# Calculated mean nearest-neighbour distance and lattice parameter c of crystals of space group R3 that contain oxygen

Calculations with rev-vdW-DF2 in VASP gave the mean nearest-neighbour distance and lattice parameter c of the 6 crystals of space group R3 that contain oxygen in this table.

```
crystal	mean nearest-neighbour distance (Å)	c (Å)
AlIn3O6	2.00	14.12
WSiSnO6	1.85	13.78
CrSiSnO6	1.84	13.17
MoSiSnO6	1.86	13.85
MgGeSn2O6	2.09	14.58
GeSn3O6	2.05	19.94
```

Crystals with a larger lattice parameter c mostly have a larger mean nearest-neighbour distance. Compare GeSn3O6 and MgGeSn2O6: GeSn3O6 has the larger lattice parameter c (19.94 Å, 14.58 Å), but the smaller mean nearest-neighbour distance (2.05 Å, 2.09 Å).